# Calculated Poisson's ratio, density, Debye temperature and estimated Vickers hardness of crystals of space group Imm2

The table below lists the Poisson's ratio, density, Debye temperature and estimated Vickers hardness of 14 crystals of space group Imm2, all calculated with PET-OMat-S in UPET 0.3.1.

| crystal | Poisson's ratio | density (g/cm³) | elastic Debye temperature (K) | estimated Vickers hardness (GPa) |
|---|---|---|---|---|
| GaIn2Sb2As | 0.273 | 5.4 | 214.72 | 3.4 |
| GaIn2SbAs2 | 0.266 | 5.3 | 236.61 | 3.9 |
| Ga2InSbAs2 | 0.261 | 5.3 | 252.78 | 4.2 |
| GaIn2SbP2 | 0.258 | 4.9 | 275.51 | 4.6 |
| Al2GaSb2As | 0.246 | 4.4 | 289.86 | 4.7 |
| Al3GaSbAs3 | 0.247 | 4.1 | 333.23 | 5.4 |
| Ga2InP3 | 0.256 | 4.3 | 360.89 | 6.1 |
| SiGe8C | 0.216 | 5.0 | 376.02 | 7.4 |
| Ga5AsP3N | 0.240 | 4.6 | 413.87 | 7.8 |
| Al5As2P3 | 0.259 | 2.9 | 461.14 | 6.6 |
| Al7As2P3N2 | 0.267 | 3.0 | 521.33 | 7.8 |
| Al2GaP2N | 0.259 | 3.2 | 540.53 | 8.6 |
| B3SbAsP | 0.167 | 4.9 | 617.01 | 15.8 |
| B7As2P3N2 | 0.213 | 3.9 | 835.34 | 18.2 |

At the top end of the density values sits GaIn2Sb2As with 5.4 g/cm³. At the bottom end is Al5As2P3 with 2.9 g/cm³. As a rule, though not a strict one, the Debye temperature decreases as the density increases. The trend does not hold for B3SbAsP and Al3GaSbAs3. Although the density of B3SbAsP is higher (4.9 g/cm³ versus 4.1 g/cm³), its Debye temperature (617.01 K) is higher than that of Al3GaSbAs3 (333.23 K).